Calculated net spin moments per atom of crystals of four elements

We calculated the net spin moments per atom of 9 crystals of four elements with PBE, using Quantum ESPRESSO, and collected the results in the table below. Before the calculations, each structure was relaxed with LDA. The mean atomic mass is not a calculated result. It follows from the formula.

```
crystal    structure  mean atomic mass (u)  net moment per atom (μB)
FeCoNi2B4       Pmm2                  34.4                     0.140
VAuC2O6          R-3                  36.8                     0.200
Sr2TiMnO6      Fm-3m                  37.4                     0.300
CsKMoF6        F-43m                  42.4                     0.222
In2CuGeO6      P-6m2                  46.2                     0.106
HfV2WO8         Cmmm                  49.4                     0.317
SrFe2PbO6     P4/mmm                  50.3                     0.684
Sr2RuPbO6       I4/m                  58.0                     0.222
CrPdSeO           Cm                  63.3                     0.000
```

By net spin moment per atom, SrFe2PbO6 comes out on top with 0.684 μB and CrPdSeO at the bottom with 0.000 μB. There is no obvious link between the net spin moment per atom and the mean atomic mass here.